**Crystals that contain fluorine: band gap and maximum atomic spin moment**

For 14 crystals that contain fluorine, the band gap and maximum atomic spin moment were calculated with HSE06 in the unnamed code and collected in the table below. Before these calculations, all structures had been relaxed using PBEsol.

```json
[
  {"crystal": "ZrVF6", "structure": "Fm-3m", "band gap (eV)": 2.90, "max. spin moment of an atom (μB)": 2.211},
  {"crystal": "Mo2F5", "structure": "C2/c", "band gap (eV)": 2.68, "max. spin moment of an atom (μB)": 2.146},
  {"crystal": "CrF3", "structure": "R-3c", "band gap (eV)": 4.61, "max. spin moment of an atom (μB)": 2.434},
  {"crystal": "SmCoPF", "structure": "P4/nmm", "band gap (eV)": 0.00, "max. spin moment of an atom (μB)": 5.580},
  {"crystal": "VNF", "structure": "Cmmm", "band gap (eV)": 0.00, "max. spin moment of an atom (μB)": 1.272},
  {"crystal": "NiF2", "structure": "rutile", "band gap (eV)": 5.97, "max. spin moment of an atom (μB)": 1.752},
  {"crystal": "K2MnF4", "structure": "I4/mmm", "band gap (eV)": 4.76, "max. spin moment of an atom (μB)": 4.216},
  {"crystal": "CdMoF6", "structure": "R-3", "band gap (eV)": 2.28, "max. spin moment of an atom (μB)": 1.291},
  {"crystal": "In2NiF4", "structure": "I4/mmm", "band gap (eV)": 3.23, "max. spin moment of an atom (μB)": 1.756},
  {"crystal": "VPF", "structure": "Cmmm", "band gap (eV)": 0.00, "max. spin moment of an atom (μB)": 1.845},
  {"crystal": "VAsF", "structure": "Cmmm", "band gap (eV)": 0.00, "max. spin moment of an atom (μB)": 1.921},
  {"crystal": "MnF2", "structure": "rutile", "band gap (eV)": 4.83, "max. spin moment of an atom (μB)": 4.239},
  {"crystal": "LiVF3", "structure": "P6_3/mmc", "band gap (eV)": 2.53, "max. spin moment of an atom (μB)": 2.263},
  {"crystal": "SmCoAsF", "structure": "P4/nmm", "band gap (eV)": 0.00, "max. spin moment of an atom (μB)": 5.614}
]
```

Of the crystals listed, SmCoAsF had the largest maximum atomic spin moment, 5.614 μB, and VNF had the smallest maximum atomic spin moment, 1.272 μB. In these data, the maximum atomic spin moment did not follow the band gap in any recognisable way. Divided into the 5 crystals that contain vanadium and the remaining ones, the table gave mean values of maximum atomic spin moment of 1.902 μB and 3.225 μB. Down the group, the maximum atomic spin moment rose at every step: VNF 1.272 μB, VPF 1.845 μB, VAsF 1.921 μB.